For 10 films with (010) faces, we calculated the mean nearest-neighbour distance and surface energy with PET-OMat-S, using UPET 0.3.1. The results are collected in the table.

```
crystal          crystal structure    film  mean nearest-neighbour distance (Å)  surface energy (J/m²)
Zr3TiN2(010)                  Amm2  11.5 Å                                2.177                    1.9
CrAlB3(010)                     Cm   7.3 Å                                1.896                    2.3
Al3Ni(010)                    C2/m   5.6 Å                                2.545                    1.1
SnPb2TeSe2(010)               Immm  13.1 Å                                2.941                    0.2
Ni2SiGe(010)                Pmn2_1  15.7 Å                                2.326                    1.5
In5AsP3N(010)                 Imm2   8.2 Å                                2.450                    0.5
Ag2SiTe3(010)               Cmc2_1   3.8 Å                                2.557                    0.2
WP2(010)                      C2/m   7.9 Å                                2.382                    1.7
Sr3P4(010)                    Fdd2  12.9 Å                                2.590                    0.5
FeTe2(010)                    Pnnm   9.2 Å                                2.516                    0.7
```

Averaged over the 3 crystals that contain tellurium, the surface energy comes to 0.4 J/m². The other crystals average 1.4 J/m². On the whole, the mean nearest-neighbour distance falls as the surface energy rises: where the surface energy is higher, the mean nearest-neighbour distance is mostly smaller. One exception is Al3Ni(010), whose surface energy of 1.1 J/m² is higher than the 0.5 J/m² of In5AsP3N(010), whilst its mean nearest-neighbour distance, 2.545 Å, is larger than 2.450 Å.